### Calculated mean nearest-neighbour distance and density of crystals of space group C2

Calculated values of the mean nearest-neighbour distance and density are given below for 14 crystals of space group C2. They were obtained with PET-OMat-S, using UPET 0.3.1. It should be borne in mind that the mean atomic mass is determined by the chemical formula alone and was not calculated.

<table>
<tr><th>crystal</th><th>mean nearest-neighbour distance (Å)</th><th>mean atomic mass (u)</th><th>density (g/cm³)</th></tr>
<tr><td>Ti3GeO8</td><td>1.790</td><td>28.7</td><td>2.0</td></tr>
<tr><td>Hf2SnO6</td><td>1.946</td><td>63.5</td><td>4.4</td></tr>
<tr><td>NiPd5C2</td><td>2.001</td><td>76.9</td><td>9.9</td></tr>
<tr><td>Ga5As3N2</td><td>2.147</td><td>60.1</td><td>5.5</td></tr>
<tr><td>Hf2Nb4B4C</td><td>2.255</td><td>71.3</td><td>8.7</td></tr>
<tr><td>Si11Ge</td><td>2.370</td><td>31.8</td><td>2.6</td></tr>
<tr><td>Si3Ge</td><td>2.373</td><td>39.2</td><td>3.4</td></tr>
<tr><td>Al7As4P3</td><td>2.414</td><td>41.5</td><td>3.1</td></tr>
<tr><td>Mo4As3P</td><td>2.508</td><td>79.9</td><td>8.3</td></tr>
<tr><td>Ta2Nb2AsP3</td><td>2.549</td><td>89.4</td><td>9.0</td></tr>
<tr><td>Ti3TaSi6Ge2</td><td>2.568</td><td>53.2</td><td>6.0</td></tr>
<tr><td>HfNiSi2Ge2</td><td>2.630</td><td>73.1</td><td>7.7</td></tr>
<tr><td>Cs2AlGaS4</td><td>2.643</td><td>61.3</td><td>3.1</td></tr>
<tr><td>TaAlAs</td><td>2.646</td><td>94.3</td><td>9.5</td></tr>
</table>

Crystals with a higher mean atomic mass tend to have a higher density as well. The tendency does not hold for Hf2SnO6 and Ti3TaSi6Ge2. Here Hf2SnO6 has the higher mean atomic mass (63.5 u, against 53.2 u for Ti3TaSi6Ge2), but its density, 4.4 g/cm³, is lower than the 6.0 g/cm³ found for Ti3TaSi6Ge2. Hf2SnO6 is the less dense of the two even though its atoms are heavier. The reason is that they take up more room: the volume per atom is 23.83 Å³ for Hf2SnO6, against 14.76 Å³ for Ti3TaSi6Ge2. At one end of the range lies NiPd5C2, with a density of 9.9 g/cm³, and at the other end lies Ti3GeO8, with a density of 2.0 g/cm³.